The table below lists the distance to the site's neighbours, substitution energy and change in volume per atom of 11 point defects in crystals that contain sulfur. All values were calculated with PET-OMat-S+D3(BJ) in UPET.

| crystal | crystal structure | defect | mean distance to neighbours (Å) | substitution energy (eV) | change in volume (%) |
|---|---|---|---|---|---|
| Mo4TeSe3S4 | P3m1 | Bi-doped, cell of 36 atoms | 2.8918 | 4.19 | 2.41 |
| Rb2MnS2 | Ibam | Au-doped, cell of 30 atoms | 2.7542 | 0.89 | 2.27 |
| W2Mo2Se5S3 | P3m1 | In-doped, cell of 36 atoms | 2.6798 | 3.92 | 1.94 |
| WSeS | P-6m2 | Br-doped, cell of 24 atoms | 2.5832 | 0.70 | −0.09 |
| MoSnS4 | P-6m2 | In-doped, cell of 24 atoms | 2.5695 | 0.18 | −0.57 |
| MgCd2S3 | P6_3mc | In-doped, cell of 36 atoms | 2.5110 | 0.68 | 0.37 |
| WS2 | P6_3/mmc | P-doped, cell of 24 atoms | 2.4476 | 1.51 | −0.35 |
| MoSeS | P-3m1 | Cr-doped, −3% biaxial strain in the (0001) plane, cell of 24 atoms | 2.3681 | 0.53 | −0.44 |
| MoS2 | P6_3/mmc | Fe-doped, +0.75% biaxial strain in the (0001) plane, cell of 24 atoms | 2.3097 | 2.45 | −0.85 |
| Cu2ZnSnS4 | I-4 | Ga-doped, cell of 32 atoms | 2.2973 | −0.75 | −1.60 |
| Al2CS | P3m1 | Sn-doped, cell of 36 atoms | 2.1007 | 2.75 | 1.37 |

At the top end, the change in volume per atom of Bi-doped Mo4TeSe3S4 was 2.41 %. At the bottom end was Ga-doped Cu2ZnSnS4, with a change in volume per atom of −1.60 %. When the crystals were compared, those with a larger change in volume per atom mostly also had a higher substitution energy. The trend was broken by In-doped MgCd2S3 and Fe-doped MoS2: although the change in volume per atom of In-doped MgCd2S3 (0.37 %) was larger than that of Fe-doped MoS2 (−0.85 %), its substitution energy (0.68 eV) was lower than that of Fe-doped MoS2 (2.45 eV).

All defects were treated as neutral. Their energies referred to atoms exchanged with the pure elements.